Here we collect 6 point defects in crystals that contain ruthenium and list their maximum shift of a host atom, defect formation energy and density of states near the Fermi level. All values were calculated with r2SCAN, using the unnamed code.

| crystal | crystal structure | defect | max. shift of a host atom (Å) | defect formation energy (eV) | DOS within 0.4 eV of the Fermi level (states/eV per atom) |
|---|---|---|---|---|---|
| BaSrRu2O6 | Amm2 | Ru interstitial, cell of 31 atoms | 0.471 | 2.23 | 0.42 |
| LaRu2As2 | I4/mmm | La-on-Ru antisite, cell of 25 atoms | 0.369 | 1.98 | 0.47 |
| Al2RuB6 | R-3m | Al vacancy, cell of 35 atoms | 0.237 | −2.12 | 0.22 |
| Ru3Mo | P6_3/mmc | Mo vacancy, cell of 23 atoms | 0.093 | 3.33 | 0.97 |
| Al4RhRu3 | Im-3m | Ru vacancy, cell of 31 atoms | 0.037 | 1.66 | 0.55 |
| Ru | hcp | Ru vacancy, cell of 35 atoms | 0.026 | 2.86 | 0.82 |

The maximum shift of a host atom runs from 0.026 Å for the Ru vacancy in Ru up to 0.471 Å for the Ru interstitial in BaSrRu2O6. Here maximum shift of a host atom and density of states near the Fermi level tend to go in opposite directions: where the maximum shift of a host atom is larger, the density of states near the Fermi level is mostly lower. The Ru interstitial in BaSrRu2O6 and the Al vacancy in Al2RuB6 run against this: the Ru interstitial in BaSrRu2O6 has the larger maximum shift of a host atom (0.471 Å against 0.237 Å), yet its density of states near the Fermi level is higher (0.42 states/eV per atom against 0.22 states/eV per atom).

Each defect is taken as neutral, and any atom added or removed is exchanged with the pure element.